### Calculated values of surface energy, electron affinity, ionisation energy and minimum direct gap for films that contain aluminium

The surface energy, electron affinity, ionisation energy and minimum direct gap of 15 films that contain aluminium are listed in the table below. All values were calculated with PBEsol in VASP.

\begin{tabular}{lrrrrrr}
\hline
crystal & crystal structure & film & surface energy (J/m²) & electron affinity (eV) & ionisation energy (eV) & minimum direct gap (eV) \\
\hline
Sc4AlN5(110) & I4/m & 4.9 Å & 2.248 & 2.080 & 3.4 & 1.545 \\
VAlC2(11-20) & R3m & 6.5 Å & 2.154 & 3.868 & 4.5 & 0.746 \\
InAlN2(11-20) & P3m1 & 5.0 Å & 1.672 & 4.460 & 5.2 & 0.727 \\
Al4PN3(11-20) & P3m1 & 6.5 Å & 1.086 & 3.493 & 4.9 & 1.421 \\
AlF3(10-10) & R-3c & 5.7 Å & 0.963 & 3.939 & 9.9 & 5.961 \\
GaAlP2(11-20) & P3m1 & 3.8 Å & 0.729 & 3.874 & 5.9 & 2.116 \\
AlAs(11-20) & wurtzite & 4.0 Å & 0.657 & 3.782 & 5.8 & 2.064 \\
AlIn3As2P2(010) & Cm & 10.4 Å & 0.645 & 4.265 & 5.1 & 1.119 \\
Al2BAs3(11-20) & P3m1 & 7.6 Å & 0.627 & 4.441 & 5.2 & 0.850 \\
AlIn2As3(010) & Imm2 & 18.9 Å & 0.563 & 4.228 & 5.0 & 0.742 \\
Al2Ga3Sb3As2(010) & Cm & 4.2 Å & 0.526 & 3.782 & 5.1 & 1.392 \\
Al2BiAs(11-20) & P3m1 & 6.4 Å & 0.488 & 4.491 & 4.7 & 0.549 \\
AlCuSe2(110) & I-42d & 7.9 Å & 0.460 & 4.044 & 5.4 & 1.593 \\
AlInSe3(11-20) & R3c & 6.6 Å & 0.399 & 4.924 & 5.7 & 0.738 \\
AlAuTe2(11-20) & P3m1 & 6.6 Å & 0.111 & 4.700 & 5.2 & 0.473 \\
\hline
\end{tabular}

The minimum direct gap is largest for AlF3(10-10) (5.961 eV) and smallest for AlAuTe2(11-20) (0.473 eV). An inverse relation between electron affinity and minimum direct gap is seen: the crystals with a larger electron affinity mostly show a smaller minimum direct gap. An exception to this tendency is provided by AlF3(10-10) and Al4PN3(11-20): AlF3(10-10) has the larger electron affinity of the two (3.939 eV against 3.493 eV), yet its minimum direct gap (5.961 eV) is larger than that of Al4PN3(11-20) (1.421 eV). For AlF3(10-10) and GaAlP2(11-20), the electron affinity is almost identical (3.939 eV against 3.874 eV), whereas the minimum direct gap differs clearly (5.961 eV against 2.116 eV).